# Crystals that contain gallium: mean nearest-neighbour distances

We report the mean nearest-neighbour distances of 16 crystals that contain gallium, calculated at the r2SCAN+SOC level with the unnamed plane-wave code. The formula alone determines the mean atomic mass listed in the table. No conclusion on whether these crystals can be made follows from the calculations, and some have never been made.

| crystal | structure | mean nearest-neighbour distance (Å) | mean atomic mass (u) |
|---|---|---|---|
| Ta2GaMo | Heusler | 2.779 | 132 |
| AlGaBi2 | P3m1 | 2.755 | 129 |
| AlGa3Bi3P | Pmm2 | 2.627 | 112 |
| La3GaO | Pm-3m | 2.712 | 100 |
| LaGaGe | I4_1md | 2.706 | 94 |
| Nb3Ga | Pm-3n | 2.658 | 87 |
| HfZn3AlGa2 | C2/m | 2.748 | 77 |
| Y2Ga8Co | P4/mmm | 2.733 | 72 |
| V3Ga2WC2 | P3m1 | 2.194 | 63 |
| GaCu3N | Pm-3m | 2.132 | 55 |
| GaP | rock salt | 2.559 | 50 |
| Ga2PN | P4/mmm | 2.365 | 46 |
| Ga4PN3 | P-43m | 2.033 | 44 |
| AlGaC | half-Heusler | 2.374 | 36 |
| Sc3GaN4 | Cmmm | 2.193 | 33 |
| K2GaBO4 | F-43m | 1.927 | 28 |

Where the mean nearest-neighbour distance is larger, the mean atomic mass is usually higher too. For HfZn3AlGa2 and AlGa3Bi3P, the trend is reversed: 2.748 Å against 2.627 Å in mean nearest-neighbour distance, but 77 u against 112 u in mean atomic mass, so the mean atomic mass of HfZn3AlGa2 is lower. Likewise, AlGaC shows a larger mean nearest-neighbour distance than GaCu3N (2.374 Å versus 2.132 Å), while its mean atomic mass (36 u) is lower than that of GaCu3N (55 u).